The table brings together 7 crystals that contain antimony and their density, minimum direct gap and effective electron mass, every figure the result of a calculation with PBEsol+D3, run in GPAW.

| crystal | structure | density (g/cm³) | minimum direct gap (eV) | electron mass (mₑ) |
|---|---|---|---|---|
| CuSbI4 | P2/m | 5.832 | 0.5 | 0.24 |
| CuSbBr4 | P2/m | 5.273 | 0.8 | 0.34 |
| AlIn2Sb2P | I-4m2 | 5.097 | 0.3 | 0.04 |
| Al4Sb3As | Amm2 | 4.198 | 0.5 | 0.13 |
| CuSbCl4 | P2/m | 4.022 | 1.0 | 0.67 |
| CsNa2Sb | Heusler | 4.018 | 0.9 | 0.27 |
| Al3SbAs2 | P3m1 | 3.975 | 0.8 | 0.32 |

The effective electron mass and the minimum direct gap move together for most of these crystals, a larger effective electron mass generally coming with a larger minimum direct gap. The trend is not without exceptions. The effective electron mass of CuSbBr4 is larger than that of CsNa2Sb, 0.34 mₑ compared with 0.27 mₑ, but the minimum direct gap of CuSbBr4 is smaller: 0.8 eV against 0.9 eV.